Computed elastic constant C44, formation energy and shear modulus for a set of crystals of three elements

VASP calculations at the PBEsol level supplied the elastic constant C44, formation energy and shear modulus of the 12 crystals of three elements collected here.

```
crystal,structure,C44 (GPa),formation energy (eV/atom),shear modulus (GPa)
NaAsSe2,R3m,16,-0.51,23.00
MnCoSb,half-Heusler,60,0.36,61.00
ZnGeN2,I-42d,142,-0.34,98.23
KYTe2,R-3m,20,-1.39,18.30
InCu4Au,F-43m,52,-0.03,42.21
AlPO4,I-4,16,-2.73,21.22
LiGaC,P6_3/mmc,30,0.23,47.64
Zr3HfC4,Pm-3m,161,-0.96,175.89
ScAlAs2,P4/mmm,26,-0.74,44.19
CuAgCl2,P4/mmm,6,-0.28,8.09
NbAlIr2,P4/mmm,162,-0.81,139.16
TaNbSe8,P422,27,-0.57,37.33
```

At the top stands NbAlIr2, whose elastic constant C44 of 162 GPa is the highest in the table. At the other end lies CuAgCl2, at 6 GPa. In most rows, elastic constant C44 and shear modulus move together: a higher elastic constant C44 usually comes with a higher shear modulus. One pair that goes against it is KYTe2 and NaAsSe2. Although KYTe2 has the higher elastic constant C44, 20 GPa compared with 16 GPa, its shear modulus of 18.30 GPa is lower than the 23.00 GPa of NaAsSe2.